For 16 crystals of space group R3, the maximum zone-centre phonon frequency without LO shift, Debye temperature and Young's modulus were calculated with SevenNet-l3i5. The program used was SevenNet 0.13.0. The table below shows the results.

| crystal | max. phonon at Γ, no LO shift (cm⁻¹) | elastic Debye temperature (K) | Young's modulus (GPa) |
|---|---|---|---|
| YAl2GaO6 | 686.6 | 612.16 | 206.9 |
| LiAlSn2O6 | 670.6 | 554.87 | 195.9 |
| ScAlGa2O6 | 659.4 | 632.14 | 221.3 |
| LuScAlBiO6 | 652.7 | 426.29 | 169.5 |
| CaSc2TiO6 | 648.0 | 612.53 | 175.4 |
| Sc2AlInO6 | 643.5 | 605.17 | 208.3 |
| CaSc2HfO6 | 632.3 | 511.05 | 176.8 |
| ZrTiMn2O6 | 631.2 | 471.33 | 133.9 |
| LuGa3O6 | 625.8 | 453.46 | 176.2 |
| CaSc2ZrO6 | 623.3 | 571.17 | 172.8 |
| La3ScO6 | 551.7 | 366.37 | 117.3 |
| CrFeCo6Si8 | 436.5 | 511.44 | 199.2 |
| Os4Si3Ge | 424.2 | 288.92 | 158.2 |
| Ni4Si3Ge | 353.8 | 306.13 | 82.8 |
| Sc2GaInS6 | 329.0 | 304.10 | 62.5 |
| Al2GaInSe6 | 268.8 | 171.07 | 30.2 |

The table shows a tendency for the Young's modulus to increase with the Debye temperature. Some crystals do not fit this tendency. The tendency does not hold for CaSc2TiO6 and CrFeCo6Si8. For CaSc2TiO6, the Debye temperature is 612.53 K and the Young's modulus is 175.4 GPa. For CrFeCo6Si8, they are 511.44 K and 199.2 GPa. So CaSc2TiO6 has the higher Debye temperature but the lower Young's modulus.

The series CaSc2TiO6 612.53 K, CaSc2ZrO6 571.17 K, CaSc2HfO6 511.05 K differs in one element only, which moves down a group of the periodic table. Along the series the Debye temperature decreases at every step. For the 11 crystals that contain oxygen, the mean Debye temperature is 528.78 K, compared with 316.33 K for the others.